For 15 crystals that contain carbon we computed the effective hole masses at the SCAN level in VASP. The results are given in the following table. Before these calculations, all structures were relaxed with PBEsol. Unlike the other columns, the mean atomic mass is simply worked out from the formula. Not every crystal here is known to be makeable. Calculations like these cannot show that, and some exist only on paper.

| crystal | structure | mean atomic mass (u) | hole mass (mₑ) |
|---|---|---|---|
| TaRuCN | R3m | 77.01 | 0.1 |
| ZrSi5C6 | P3m1 | 25.31 | 0.3 |
| Al2CS | P3m1 | 24.51 | 0.5 |
| Si5GeC6 | P3m1 | 23.76 | 0.6 |
| Si5SnC6 | P3m1 | 27.60 | 0.6 |
| TiSi4C5 | P3m1 | 22.03 | 0.7 |
| Ti2Si3C5 | R3m | 24.00 | 0.7 |
| HfSi5C6 | P3m1 | 32.58 | 0.8 |
| ZrSiC2 | R3m | 35.83 | 0.8 |
| SrHfCO | P3m1 | 73.53 | 1.4 |
| Si3CO8 | C2/m | 18.69 | 1.5 |
| SrGeCO | P3m1 | 47.06 | 1.8 |
| BaSrC4S4N4 | C2 | 32.66 | 2.0 |
| BaTiCO | P3m1 | 53.30 | 2.1 |
| SiCO4 | P2_1 | 17.35 | 2.6 |

In this table there is no clear relation between the mean atomic mass and the effective hole mass.